### Density and mean nearest-neighbour distance for a set of crystals of four elements

Listed below are the density and mean nearest-neighbour distance of 9 crystals of four elements, as calculated with vdW-DF-cx in SIESTA. Of the listed quantities, only the mean atomic mass is not a calculated result, since the formula fixes it.

```
crystal,structure,density (g/cm³),mean nearest-neighbour distance (Å),mean atomic mass (u)
In2Ag3Au3Sn,P3m1,10.357,2.7419,140
LaYI2O2,Imma,5.783,2.6429,86
VInP2Cl2,P-6m2,3.808,2.5728,50
VW2MoS8,Pmm2,6.138,2.3890,64
CuGeAsS,R3m,4.922,2.3226,61
NbAlBr2N2,Pm,4.894,2.1989,51
TaNb4CrN6,P3m1,9.213,2.1825,57
Li2ZrWO6,R3,5.877,1.9613,38
TiBN2Cl,I-4m2,3.388,1.7586,24
```

The largest mean nearest-neighbour distance in the table belongs to In2Ag3Au3Sn, at 2.7419 Å, and the smallest to TiBN2Cl, at 1.7586 Å. Across the table, a larger mean nearest-neighbour distance is mostly found in crystals whose mean atomic mass is higher. One exception is CuGeAsS: its mean atomic mass is higher than that of VInP2Cl2 (61 u against 50 u), yet its mean nearest-neighbour distance is smaller, at 2.3226 Å against 2.5728 Å.

Whether every crystal listed here can actually be made is not something these calculations show, and some are known only on paper.